Listed below are 20 crystals of two elements. Their mean nearest-neighbour distances were calculated in UPET with PET-OMAD-S. Mean atomic mass: from the formula, not from the calculations.

```
crystal,structure,mean nearest-neighbour distance (Å),mean atomic mass (u)
AgPd,P4/mmm,2.775,107.1
MgTa3,Pm-3n,2.686,141.8
YSc2,R-3m,3.218,59.6
SiC,rock salt,2.018,20.0
BN,NiAs type,1.739,12.4
ZrTa6,R-3,2.818,168.1
Hf2Cd,I4/mmm,3.045,156.5
Li5Mg,P-6m2,3.062,9.8
TaRe,P4/nmm,2.716,183.6
TaW6,Fmmm,2.727,183.4
Si3Ge13,Cm,2.423,64.3
GeSe,wurtzite,2.600,75.8
Ga2Pd,antifluorite,2.555,82.0
Si5Sn3,P-43m,2.465,62.1
W2C,Pbcn,2.104,126.6
Nb3Ga,Cu3Au type,2.875,87.1
TiMo4,Fmmm,2.689,86.3
AlAg2,Cmcm,2.773,80.9
Zr5Sb4,P6_3/mcm,2.885,104.8
Rh3Se8,R-3,2.451,85.5
```

In this table, mean nearest-neighbour distance does not follow mean atomic mass in any clear way. Of all entries, YSc2 has the largest mean nearest-neighbour distance and BN the smallest mean nearest-neighbour distance, with 3.218 Å and 1.739 Å.